**Calculated minimum direct gap and elastic constant C44 of crystals of four elements**

The table lists the minimum direct gap and elastic constant C44 of 7 crystals of four elements. The values were calculated with PBEsol in the unnamed code.

```
crystal	structure	minimum direct gap (eV)	C44 (GPa)
Na2BeSnS4	I-4	2.293	21.4
Cs2ScInBr6	Fm-3m	2.059	1.8
Ti2GeSnO6	P4/mmm	1.384	76.6
YGa2InN4	P3m1	0.776	17.5
LaSc2S4Br	P4/mmm	0.682	6.7
BeCd5Se3S3	P3m1	0.588	15.2
AlGa2Sb2As	P3m1	0.182	29.6
```

No clear link between the elastic constant C44 and the minimum direct gap appears in these data. Among these crystals, the minimum direct gap is largest for Na2BeSnS4 and smallest for AlGa2Sb2As. The values are 2.293 eV and 0.182 eV.